Table of minimum direct gap, electron affinity and surface energy for films with (100) faces

For each of 7 films with (100) faces, the minimum direct gap, electron affinity and surface energy were calculated with PBEsol in the unnamed plane-wave code and entered in the table below.

```
crystal          crystal structure    film  minimum direct gap (eV)  electron affinity (eV)  surface energy (J/m²)
SrS3(100)                     Aea2  13.5 Å                      1.0                   3.488                  0.319
GaInS2(100)                 Pmn2_1   7.5 Å                      1.5                   4.519                  0.539
MgH2(100)                   rutile   6.7 Å                      3.3                   2.858                  0.654
Al3Ga2Sb5(100)                  C2  14.6 Å                      0.4                   4.190                  0.828
HfTiO4(100)                   C2/m  12.1 Å                      3.5                   3.748                  0.951
Mg2ZnCdSe4(100)              I-42m   5.9 Å                      0.8                   4.925                  1.014
GeO2(100)                   rutile  13.3 Å                      2.0                   6.316                  1.055
```

On the whole, the surface energy is higher where the electron affinity is larger. An exception is GaInS2(100): its electron affinity is larger than that of HfTiO4(100) (4.519 eV against 3.748 eV), yet its surface energy is lower (0.539 J/m² against 0.951 J/m²). The electron affinity ranges from 2.858 eV for MgH2(100) to 6.316 eV for GeO2(100).